Calculated distance to the site's neighbours, change in volume per atom and density of states near the Fermi level of lithium-doped crystals

This page gathers distance to the site's neighbours, change in volume per atom and density of states near the Fermi level for 11 lithium-doped crystals. None of these numbers are measured. They come from PBE calculations run in VASP 6.6.1.

```
crystal   crystal structure                                                             defect  mean distance to neighbours (Å)  change in volume (%)  DOS within 0.4 eV of the Fermi level (states/eV per atom)
ZnAl4Cu                I422                                         Li-doped, cell of 24 atoms                           2.6487                   0.8                                                       0.28
MgCu2           cubic Laves                                         Li-doped, cell of 24 atoms                           2.4948                   0.6                                                       0.38
Ni2AgSn             Heusler                                         Li-doped, cell of 32 atoms                           2.7053                   0.5                                                       0.56
Mg2ZnCu3               R-3m                                         Li-doped, cell of 24 atoms                           2.4939                  -0.2                                                       0.40
ZnAg2                I4/mmm                                         Li-doped, cell of 27 atoms                           2.8260                  -0.2                                                       0.26
BaYCu2O5             P4/mmm                                         Li-doped, cell of 36 atoms                           2.0470                  -0.3                                                       0.45
MgIn                   Cmmm  Li-doped, −2% biaxial strain in the (110) plane, cell of 32 atoms                           3.1723                  -0.4                                                       0.41
Mg7Ti                 P-6m2                                         Li-doped, cell of 24 atoms                           3.1264                  -0.5                                                       0.70
LaAu2Si2             I4/mmm                                         Li-doped, cell of 25 atoms                           2.6211                  -0.7                                                       0.28
CuO                P4_2/mmc                                         Li-doped, cell of 32 atoms                           2.0339                  -0.7                                                       0.54
CaCu2O3                Pmmn                                         Li-doped, cell of 24 atoms                           2.0825                  -1.0                                                       0.27
```

The highest density of states near the Fermi level in the table belongs to Li-doped Mg7Ti (0.70 states/eV per atom). The lowest density of states near the Fermi level belongs to Li-doped ZnAg2 (0.26 states/eV per atom). Sorting by distance to the site's neighbours does not bring any clear order into density of states near the Fermi level for this set. Li-doped BaYCu2O5 and Li-doped CaCu2O3 almost match in distance to the site's neighbours, at 2.0470 Å and 2.0825 Å, but differ clearly in density of states near the Fermi level, at 0.45 states/eV per atom and 0.27 states/eV per atom. Averaged over the 3 crystals that contain zinc, the density of states near the Fermi level is 0.31 states/eV per atom, compared with 0.45 states/eV per atom for the rest.